Calculations with PBEsol in Quantum ESPRESSO give the maximum atomic spin moments for the 14 crystals of space group P2_1 in the table below. The mean atomic mass column is read off the formula of each crystal and was not calculated.

```
crystal	max. spin moment of an atom (μB)	mean atomic mass (u)
LiFeP2O7	3.818	21.5
InFe2Sb	1.954	87.1
MnAlFeAs	1.924	53.2
GaFe2N	1.512	48.9
FeCoSn2	1.494	88.0
NbVO4	1.317	34.6
Cr2GaAs	1.220	62.2
Fe2SiGe	1.029	53.1
CrMoSi2	1.020	51.0
TiVO4	0.748	27.1
CoRuSiGe	0.743	65.2
VMnSi2	0.681	40.5
Al2CoPt	0.584	77.0
CrFeSi2	0.395	41.0
```

The maximum atomic spin moment is largest for LiFeP2O7, at 3.818 μB, and smallest for CrFeSi2, at 0.395 μB. Knowing the mean atomic mass of a crystal in this table tells us little about its maximum atomic spin moment. Averaged over the 5 crystals that contain silicon, the maximum atomic spin moment is 0.774 μB, compared with 1.619 μB for the remaining crystals.